**Tabulated band gaps for crystals of space group C222**

Collected below are the band gaps of 11 crystals of space group C222, obtained from LDA calculations carried out with GPAW. The crystal structures had been relaxed beforehand with r2SCAN. As for the mean atomic mass, it follows from the formula alone and is not a product of the calculations.

| crystal | mean atomic mass (u) | band gap (eV) |
|---|---|---|
| W2MoSi6 | 70.2 | 0.000 |
| GaInSb2 | 107.0 | 0.000 |
| V2H | 34.3 | 0.000 |
| In5Pb3 | 149.5 | 0.000 |
| In6SbAsP4 | 84.1 | 0.000 |
| In6AsP5 | 76.6 | 0.189 |
| AlGa5As6 | 68.8 | 0.529 |
| Al6AsP5 | 32.6 | 1.342 |
| Ga6AsP5 | 54.0 | 1.381 |
| Ge2SnO6 | 40.0 | 2.469 |
| Si2SnO6 | 30.1 | 3.217 |

No consistent trend appears in Al6AsP5 1.342 eV, Ga6AsP5 1.381 eV, In6AsP5 0.189 eV: going down the group, the band gap rises at some steps and falls at others. A larger band gap generally goes along with a lower mean atomic mass in this table. Counter to this trend, the band gap of In6AsP5 (0.189 eV) is larger than that of V2H (0.000 eV), and yet the mean atomic mass of In6AsP5 (76.6 u) is higher than that of V2H (34.3 u). Averaged over the 4 crystals that contain indium, the band gap is 0.047 eV, whereas the others average 1.277 eV.